I computed distance to the site's neighbours and change in volume per atom for 9 gallium-doped crystals with LDA, using VASP. The results are in the table.

```
crystal     crystal structure                      defect  mean distance to neighbours (Å)  change in volume (%)
Si3Ge3N8                  P-6  Ga-doped, cell of 28 atoms                            1.868                 2.235
Si3N4                    P31c  Ga-doped, cell of 28 atoms                            1.864                 2.182
Zn5TeSe4                  R3m  Ga-doped, cell of 30 atoms                            2.518                 1.632
HgCdTe2                  P3m1  Ga-doped, cell of 36 atoms                            2.673                −0.309
AgInTe2                 P-4m2  Ga-doped, cell of 32 atoms                            2.643                −1.224
MgZn3Cd2O6               P3m1  Ga-doped, cell of 36 atoms                            1.853                −1.406
InAs              zinc blende  Ga-doped, cell of 32 atoms                            2.462                −1.407
MgZnCd2O4                P3m1  Ga-doped, cell of 32 atoms                            1.865                −1.711
InMo3Se3               P6_3/m  Ga-doped, cell of 28 atoms                            3.309                −1.743
```

Of all entries, Ga-doped Si3Ge3N8 has the largest change in volume per atom (2.235 %) and Ga-doped InMo3Se3 the smallest (−1.743 %). In this table the change in volume per atom does not follow the distance to the site's neighbours in any clear way. The 3 crystals that contain indium have a mean change in volume per atom of −1.458 %. The others average 0.437 %. The distance to the site's neighbours hardly differs between Ga-doped Si3Ge3N8 (1.868 Å) and Ga-doped MgZnCd2O4 (1.865 Å). The change in volume per atom does: 2.235 % against −1.711 %.